Crystals of space group F-43m and their calculated minimum direct gap, density and mean nearest-neighbour distance

For 10 crystals of space group F-43m, the minimum direct gap, density and mean nearest-neighbour distance listed in the table are results of calculations carried out with VASP at the r2SCAN level.

```
crystal	minimum direct gap (eV)	density (g/cm³)	mean nearest-neighbour distance (Å)
HgSO4	2.46	3.286	1.59
SnSiO4	3.79	2.636	1.66
SiSn6O8	2.04	5.188	1.94
KAgGeF6	2.71	3.720	2.01
KLaMgMoO6	2.37	5.354	2.10
KLaMgWO6	3.09	6.495	2.10
NaCaHfNbO6	3.02	5.539	2.15
HfMnIrGe	0.50	14.191	2.67
CsKAgSbCl6	2.67	3.393	2.87
MgZrTlIr	1.27	11.621	2.88
```

The largest mean nearest-neighbour distance in the set belongs to MgZrTlIr (2.88 Å), and the smallest to HgSO4 (1.59 Å). The data suggest that the mean nearest-neighbour distance is generally larger in crystals whose density is higher. A counterexample is provided by KLaMgWO6, whose density is higher than that of CsKAgSbCl6 (6.495 g/cm³ against 3.393 g/cm³) while its mean nearest-neighbour distance is smaller (2.10 Å against 2.87 Å).